**Point defects in crystals that contain calcium: distance to the site's neighbours and density of states near the Fermi level**

Here we collect 19 point defects in crystals that contain calcium. For each, the distance to the site's neighbours and density of states near the Fermi level were calculated with r2SCAN, using VASP.

| crystal | crystal structure | defect | mean distance to neighbours (Å) | DOS within 0.4 eV of the Fermi level (states/eV per atom) |
|---|---|---|---|---|
| CaLaCd2 | Heusler | 12.5% Sc | 3.221 | 0.678 |
| CaCu5 | P6/mmm | 25% Ta | 3.021 | 0.487 |
| CaPt2 | cubic Laves | 25% Au | 2.734 | 0.484 |
| CaN2 | I4/mmm | O-doped, cell of 24 atoms | 1.511 | 0.454 |
| CaPd2Ge2 | I4/mmm | Pb-doped, cell of 25 atoms | 2.776 | 0.433 |
| CaPd2 | cubic Laves | 25% Na | 3.194 | 0.430 |
| CaAl2 | cubic Laves | 12.5% Zr | 3.261 | 0.410 |
| Ca3Rh4Sn13 | Pm-3n | Pb-doped, cell of 40 atoms | 3.396 | 0.373 |
| CaCdAu2 | Heusler | Li-doped, cell of 32 atoms | 3.077 | 0.366 |
| CaIn2 | Cmcm | 25% Pb, +1% biaxial strain in the (10-10) plane | 3.345 | 0.361 |
| CaRhO3 | Cmcm | 8.33% N | 1.798 | 0.354 |
| CaAlSi | P-6m2 | Sn-doped, cell of 24 atoms | 2.561 | 0.327 |
| CaCuP | P6_3/mmc | Mg-doped, cell of 24 atoms | 2.415 | 0.315 |
| Ca3Ga8 | Immm | 12.5% Zn | 2.474 | 0.314 |
| Ca2N | R-3m | 8.33% C | 2.480 | 0.310 |
| Ca2Ge2Sn | P4/mbm | 25% Sb | 2.663 | 0.302 |
| CaPtSi3 | I4mm | Ba-doped, cell of 25 atoms | 3.310 | 0.277 |
| Ca2Sc2P2C | P-6m2 | 12.5% Ge | 2.824 | 0.266 |
| CaSiGe | R3m | 6.25% Sb | 2.633 | 0.258 |

The largest distance to the site's neighbours in the table belongs to Pb-doped Ca3Rh4Sn13 (3.396 Å). The smallest distance to the site's neighbours belongs to O-doped CaN2 (1.511 Å). For this set of crystals, the density of states near the Fermi level and the distance to the site's neighbours vary without any clear link between them. CaIn2 with 25% Pb and CaRhO3 with 8.33% N have nearly the same density of states near the Fermi level (0.361 states/eV per atom and 0.354 states/eV per atom), yet their values of distance to the site's neighbours differ clearly: 3.345 Å against 1.798 Å.